## Point defects in crystals that contain iodine, with gap between filled and empty levels and maximum atomic spin moment

Listed: gap between filled and empty levels and maximum atomic spin moment of 9 point defects in crystals that contain iodine, computed with PBE0 in VASP 6.6.1. Prior to these calculations, all structures had been relaxed with PBEsol.

```
crystal,crystal structure,defect,gap between filled and empty levels (eV),max. spin moment of an atom (μB)
CsRbSnI6,F-43m,"Sb-doped, cell of 36 atoms",0.7,0.04
CsICl2,R-3m,"S-doped, cell of 32 atoms",2.2,0.48
AgI,wurtzite,5.56% Zn,0.6,0.20
LiI,wurtzite,"Se-doped, cell of 36 atoms",2.4,0.49
BaI2,P-62m,8.33% Te,2.2,0.45
Cs2Mg2I3Br3,P-6m2,"Mg vacancy, cell of 29 atoms",1.3,0.31
CuI,wurtzite,"Cd-doped, cell of 36 atoms",1.1,0.25
Cs2PtI6,Fm-3m,"Cs vacancy, cell of 35 atoms",0.4,0.04
Rb2IBr,P4/mmm,"H interstitial, cell of 33 atoms",4.0,0.33
```

A tendency is seen: as the gap between filled and empty levels rises, the maximum atomic spin moment mostly rises with it. The trend is not followed by the H interstitial in Rb2IBr and S-doped CsICl2. The gap between filled and empty levels of the H interstitial in Rb2IBr is larger (4.0 eV, against 2.2 eV for S-doped CsICl2), while the maximum atomic spin moment of the H interstitial in Rb2IBr, at 0.33 μB, is smaller than the 0.48 μB of S-doped CsICl2.